Calculated maximum atomic spin moment and maximum gap near the Fermi level of point defects in crystals that contain oxygen

The table below lists the maximum atomic spin moment and maximum gap near the Fermi level of 15 point defects in crystals that contain oxygen, calculated with HSE06 in VASP. Structural relaxation had been done earlier, with PBEsol.

```
crystal,crystal structure,defect,max. spin moment of an atom (μB),max. gap near the Fermi level (eV)
Ba2HfTiO6,Fm-3m,"Ba vacancy, cell of 29 atoms",0.002,3.92
AlGaCu2O4,P-3m1,"Hg-doped, cell of 32 atoms",0.109,1.91
MgO,rock salt,"P-doped, cell of 32 atoms",0.327,3.99
SiCO4,P2_1,"B-doped, cell of 24 atoms",0.361,7.31
ZrTi2Pb3O9,Pmm2,5.56% N,0.537,2.06
WMoO6,P4mm,16.7% N,0.544,0.21
SiO2,P3_221,16.7% N,0.582,3.65
SnSiO4,P-42_1m,"Si vacancy, cell of 23 atoms",0.675,2.05
HfTiO4,Pmc2_1,"Hf vacancy, cell of 23 atoms",0.938,2.53
V2NiTe2O10,P-1,"O vacancy (next to 1 Ni and 2 Te), cell of 29 atoms",1.705,1.47
Ta2NiO6,P4_2/mnm,"Ga-doped, cell of 36 atoms",1.720,3.38
Li2AlFeO4,Pmn2_1,"S-doped, cell of 32 atoms",4.151,3.36
MnCr2O4,spinel,"Bi-doped, cell of 28 atoms",4.452,2.53
MnH2O2,–,"O vacancy, sheet, cell of 34 atoms",4.598,1.75
LaAlO3,R-3c,"Eu-doped, cell of 40 atoms",5.923,3.57
```

The maximum gap near the Fermi level ranges from 0.21 eV for WMoO6 with 16.7% N to 7.31 eV for B-doped SiCO4. No clear connection between the maximum gap near the Fermi level and the maximum atomic spin moment can be seen among these crystals. For the 3 crystals in the table that contain silicon, the mean maximum gap near the Fermi level comes to 4.34 eV. The remaining crystals have a mean of 2.56 eV. Ga-doped Ta2NiO6 and S-doped Li2AlFeO4 differ little in maximum gap near the Fermi level (3.38 eV and 3.36 eV) but clearly in maximum atomic spin moment (1.720 μB and 4.151 μB).